**Point defects in crystals that contain tungsten: maximum shift of a host atom and defect formation energy**

The table lists 9 point defects in crystals that contain tungsten with their maximum shift of a host atom and defect formation energy, calculated with SevenNet-l3i5 in SevenNet.

| crystal | crystal structure | defect | max. shift of a host atom (Å) | defect formation energy (eV) |
|---|---|---|---|---|
| WS2 | – | W-on-S antisite, sheet, cell of 36 atoms | 0.217 | 3.8 |
| W2MoSi6 | Fmmm | W vacancy, cell of 26 atoms | 0.056 | 2.8 |
| TaWCN | Pmm2 | Ta vacancy, cell of 31 atoms | 0.171 | 2.4 |
| Ti4Al2WC3 | R3m | W vacancy, cell of 39 atoms | 0.083 | 2.0 |
| Zr2W2C3 | R3m | C vacancy (site 1 of 3), cell of 27 atoms | 0.080 | 1.4 |
| Co3W | Cu3Au type | C interstitial, cell of 33 atoms | 0.058 | 0.7 |
| Nb3WC4 | Pm-3m | C vacancy (next to 6 Nb), cell of 31 atoms | 0.110 | -0.2 |
| WSiGe | I4mm | Si-on-Ge antisite, cell of 27 atoms | 0.011 | -0.6 |
| W2MoN3 | Amm2 | W vacancy (site 2 of 2), cell of 29 atoms | 0.190 | -1.1 |

The maximum shift of a host atom does not follow the defect formation energy in any clear way here. The maximum shift of a host atom of the W-on-S antisite in WS2, 0.217 Å, is the largest maximum shift of a host atom in the table. At the other end stands the Si-on-Ge antisite in WSiGe with 0.011 Å. The energies listed are for neutral defects, with the pure elements as the source and sink of the exchanged atoms.